Here are 6 films with (001) faces. Their surface energy, ionisation energy, electron affinity and mean nearest-neighbour distance were calculated with PBE in VASP 6.6.1.

| crystal | crystal structure | film | surface energy (J/m²) | ionisation energy (eV) | electron affinity (eV) | mean nearest-neighbour distance (Å) |
|---|---|---|---|---|---|---|
| MgTa2O6(001) | P4_2/mnm | 4.6 Å | 2.517 | 7.507 | 5.875 | 1.8810 |
| HfO2(001) | I4_1/amd | 5.3 Å | 1.227 | 5.867 | 2.066 | 2.0597 |
| MgO(001) | rock salt | 4.2 Å | 0.892 | 5.277 | 1.976 | 2.1244 |
| Na4IrO4(001) | I4/m | 7.1 Å | 0.417 | 3.634 | 3.385 | 2.0966 |
| CoSe2(001) | Pa-3 | 5.8 Å | 0.372 | 4.893 | 4.558 | 2.3755 |
| SnSe(001) | rock salt | 9.1 Å | 0.213 | 4.202 | 3.852 | 2.9253 |

Where the surface energy is higher, the mean nearest-neighbour distance is mostly smaller. Compare MgO(001) and Na4IrO4(001): the surface energy of MgO(001) is higher (0.892 J/m² against 0.417 J/m²), while its mean nearest-neighbour distance is larger (2.1244 Å against 2.0966 Å).